Crystals of space group R-3 that contain oxygen: elastic constant C33, elastic constant C44, electronic permittivity and elastic constant C11

For this report, the elastic constant C33, elastic constant C44, electronic permittivity and elastic constant C11 of 9 crystals of space group R-3 that contain oxygen were calculated with PBE using VASP, and the results are collected in the following table.

```
crystal    C33 (GPa)  C44 (GPa)  electronic relative permittivity  C11 (GPa)
MgSnO3         221.2       65.8                              3.89      272.3
KBiO3           63.7       16.3                              4.17      118.2
LaScB2O6       146.3       43.6                              3.69      254.0
MgGeO3         281.7       79.2                              3.64      336.2
LiNbO3         119.6       16.3                              4.39      206.6
Sc2AlBiO6      209.5       50.2                              4.95      298.9
LiTaO3         115.7       12.9                              4.12      219.5
MgSiO3         339.3       93.9                              3.15      420.3
Li6MoO6        151.1       67.3                              4.06      143.9
```

In most cases, the crystals with a higher electronic permittivity are the ones whose elastic constant C44 is lower, so the two properties tend to change in opposite directions. One exception can be seen when comparing Sc2AlBiO6 with LiTaO3. Although Sc2AlBiO6 has the higher electronic permittivity (4.95 against 4.12), its elastic constant C44 of 50.2 GPa is higher than that of LiTaO3, which is 12.9 GPa. This is not the only exception, as the values for Li6MoO6 and LaScB2O6 show too: at 4.06, the electronic permittivity of Li6MoO6 is higher than the 3.69 of LaScB2O6, but the elastic constant C44 of Li6MoO6, 67.3 GPa, is higher than the 43.6 GPa of LaScB2O6. Of all the crystals in the table, Sc2AlBiO6 has the highest electronic permittivity at 4.95, while MgSiO3 has the lowest electronic permittivity at 3.15.